### A table of transverse speed of sound, density and Young's modulus for crystals of space group R3m that contain tellurium

Each row is one of 12 crystals of space group R3m that contain tellurium, with its transverse speed of sound, density and Young's modulus as calculated with PET-OMat-S+D3(BJ) in UPET 0.3.1.

| crystal | transverse speed of sound (km/s) | density (g/cm³) | Young's modulus (GPa) |
|---|---|---|---|
| MgAlSbTe | 2.117 | 4.03 | 48 |
| LiInTe2 | 1.384 | 4.94 | 25 |
| ZnAlSbTe | 2.282 | 4.95 | 66 |
| MgZn2Cd2Te5 | 1.643 | 5.33 | 39 |
| MgZnCd3Te5 | 1.516 | 5.36 | 34 |
| Zn2TeSe | 2.025 | 5.51 | 59 |
| Cd2TeSe | 1.440 | 5.66 | 32 |
| MgHgTe2 | 1.391 | 5.86 | 31 |
| Cd3HgTe3S | 1.444 | 6.16 | 34 |
| HgCdTe2 | 1.323 | 6.75 | 32 |
| HgZnTe2 | 1.530 | 6.85 | 43 |
| Hg2TeSe | 1.304 | 7.80 | 36 |

Of all the crystals here, ZnAlSbTe gives the highest Young's modulus, 66 GPa, and LiInTe2 the lowest Young's modulus, 25 GPa. There's a trend here: go to a higher transverse speed of sound and the Young's modulus tends to be higher too. One exception is Cd2TeSe against Hg2TeSe: Cd2TeSe has the higher transverse speed of sound (1.440 km/s against 1.304 km/s), yet its Young's modulus is lower, 32 GPa against 36 GPa. There is no simple group trend here. Moving one element down its column of the periodic table, the Young's modulus changes direction along the way: Zn2TeSe 59 GPa, Cd2TeSe 32 GPa, Hg2TeSe 36 GPa.